### Computed values of change in volume per atom and distance to the site's neighbours for point defects in crystals that contain indium

For this report, the change in volume per atom and distance to the site's neighbours of 14 point defects in crystals that contain indium were calculated with PET-OMat-S+D3(BJ) using UPET, and the results are collected in the following table.

| crystal | crystal structure | defect | change in volume (%) | mean distance to neighbours (Å) |
|---|---|---|---|---|
| Ga2InN3 | P3m1 | As-doped, cell of 24 atoms | 6.0 | 2.375 |
| Al2InN3 | P3m1 | Cd-doped, cell of 36 atoms | 2.8 | 2.244 |
| In2SeS | P-6m2 | 12.5% Sb | 1.3 | 2.778 |
| AlInSbAs | P3m1 | Sn-doped, cell of 36 atoms | 1.3 | 2.776 |
| GaIn3P4 | R3m | 6.25% Se | 1.3 | 2.660 |
| NbInO4 | P2/c | Sn-doped, cell of 24 atoms | 0.6 | 2.092 |
| GaInAs2 | P-4m2 | 12.5% Ge, +1.5% biaxial strain in the (001) plane | 0.3 | 2.523 |
| ZnIn2Te4 | I-4 | Sn-doped, −1.6% biaxial strain in the (001) plane, cell of 35 atoms | 0.1 | 2.831 |
| GaIn3TeSe3 | P3m1 | Bi-doped, cell of 32 atoms | -0.4 | 2.926 |
| In2Te5 | Cmc2_1 | 12.5% Sn | -0.6 | 2.993 |
| GaInP2 | P3m1 | Ru-doped, cell of 36 atoms | -0.6 | 2.297 |
| GaIn3Te4 | P3m1 | 16.7% Cd | -1.2 | 2.805 |
| In6Te3Se2S | P3m1 | 16.7% Cd | -1.6 | 2.810 |
| In2CdO4 | spinel | 12.5% Ga | -2.4 | 2.056 |

The two ends of the range of change in volume per atom are As-doped Ga2InN3, with the largest change in volume per atom of 6.0 %, and In2CdO4 with 12.5% Ga, with the smallest change in volume per atom of -2.4 %. Comparing the distance to the site's neighbours with the change in volume per atom, no clear relation between the two can be seen for these crystals. The mean change in volume per atom of the other crystals is 1.2 %, while the 5 that contain tellurium reach a mean of -0.7 %.